### Crystals of space group P-4m2 and their calculated band gaps

Using VASP at the HSE06 level, the band gaps were computed for 16 crystals of space group P-4m2, and the table below reports them. A prior relaxation with PBEsol provided the crystal structures on which these calculations are based. The mean atomic mass is not a calculated result. It follows directly from the chemical formula.

| crystal | band gap (eV) | mean atomic mass (u) |
|---|---|---|
| Zr3TiO8 | 3.877 | 37.46 |
| NbAlO4 | 3.581 | 30.65 |
| Cs2Pb2Br3Cl3 | 2.367 | 102.63 |
| Cu2IBr | 2.351 | 83.47 |
| YGaN2 | 1.645 | 46.66 |
| ZrHfS4 | 1.589 | 66.33 |
| NaZnCuTe2 | 1.555 | 81.42 |
| Li2Zn2AsP | 1.541 | 41.76 |
| NaLiHgTe2 | 1.101 | 97.14 |
| B2BiAs | 0.893 | 76.38 |
| ZnPbTe2 | 0.685 | 131.94 |
| In3CuAs2Se2 | 0.487 | 89.47 |
| GaBSb2 | 0.307 | 81.01 |
| Ga2SbN | 0.000 | 68.80 |
| In2AsN | 0.000 | 79.64 |
| AlPN2 | 0.000 | 21.49 |

No clear connection between the band gap and the mean atomic mass can be seen in these results.